Crystals that contain copper compared by shear modulus and Debye temperature

For 12 crystals that contain copper, the shear modulus and Debye temperature were computed with MACE-MPA-0+D3(BJ), using MACE. The results are given in the table. Unlike the other columns, the mean atomic mass follows from the chemical formula and needs no calculation.

```
crystal             shear modulus (GPa)  mean atomic mass (u)  elastic Debye temperature (K)
CuAgS (Cmcm)                        9.9                    68                          161.6
CuAgSe (Cmcm)                      16.4                    83                          188.2
Al2CuAgSe4 (I-4)                   18.3                    68                          228.4
Y4Cu4SeS3O4 (I4mm)                 36.2                    53                          335.6
ScInCu2O4 (P-31m)                  34.0                    44                          354.3
ScInCu2O4 (P312)                   34.1                    44                          354.9
NbCuO3 (Cc)                        39.8                    41                          386.1
GaCu2BS4 (I-4)                     40.0                    42                          400.8
TaCuO3 (R-3c)                      69.7                    58                          424.1
AlInCu2O4 (Pnnm)                   52.0                    42                          438.7
AlGaCu2O4 (Pnnm)                   62.9                    36                          507.6
YAl2Cu3O6 (C2/m)                   61.9                    36                          511.7
```

The Debye temperature ranges from 161.6 K for CuAgS to 511.7 K for YAl2Cu3O6. Crystals with a higher Debye temperature mostly have a higher shear modulus as well, though this is a tendency and not a strict rule.

YAl2Cu3O6 and TaCuO3 go against this trend. YAl2Cu3O6 has the higher Debye temperature of the two (511.7 K against 424.1 K), yet its shear modulus (61.9 GPa) is lower than that of TaCuO3 (69.7 GPa). Averaged over the 3 crystals that contain silver, the Debye temperature is 192.7 K. For the remaining crystals the mean is 412.6 K.

A word of caution: calculations like these cannot show whether all of these crystals can be made, and a few of them exist only on paper.